Crystals of four elements: density and mean nearest-neighbour distance

Values of density and mean nearest-neighbour distance for 10 crystals of four elements are given below. They were calculated with MACE at the MACE-MPA-0 level. The atomic mass column is taken from the formula. It was not calculated.

\begin{tabular}{lrrr}
\hline
crystal & density (g/cm³) & mean atomic mass (u) & mean nearest-neighbour distance (Å) \\
\hline
LuScSi2O7 (C2) & 4.778 & 35 & 1.7349 \\
CaZrNb2O8 (C2) & 5.016 & 37 & 1.9729 \\
Li12Au4SO11 (Amm2) & 5.468 & 39 & 1.9867 \\
Y2ScAlO6 (I4/m) & 4.989 & 35 & 2.0025 \\
MnCdGeO4 (Imma) & 5.697 & 43 & 2.0046 \\
Ba2Tl2CuO6 (I4/mmm) & 7.611 & 77 & 2.1489 \\
Ba3Ti2PbO9 (Cmmm) & 6.713 & 57 & 2.1741 \\
In4Sb2PN (R3m) & 5.568 & 93 & 2.5282 \\
NaYAg5Ir5 (Cmm2) & 11.585 & 134 & 2.6931 \\
Ti12GaIn2Sn (P-6m2) & 5.843 & 62 & 2.8691 \\
\hline
\end{tabular}

Of all crystals listed, Ti12GaIn2Sn has the largest mean nearest-neighbour distance (2.8691 Å) and LuScSi2O7 the smallest (1.7349 Å). Where the mean atomic mass is higher, the mean nearest-neighbour distance is mostly larger too. In4Sb2PN and Ti12GaIn2Sn go against this tendency. In4Sb2PN has the higher mean atomic mass of the two (93 u against 62 u). Yet its mean nearest-neighbour distance is smaller: 2.5282 Å against 2.8691 Å. Not all of these crystals are known to be makeable. The calculations do not settle this, and some exist only on paper.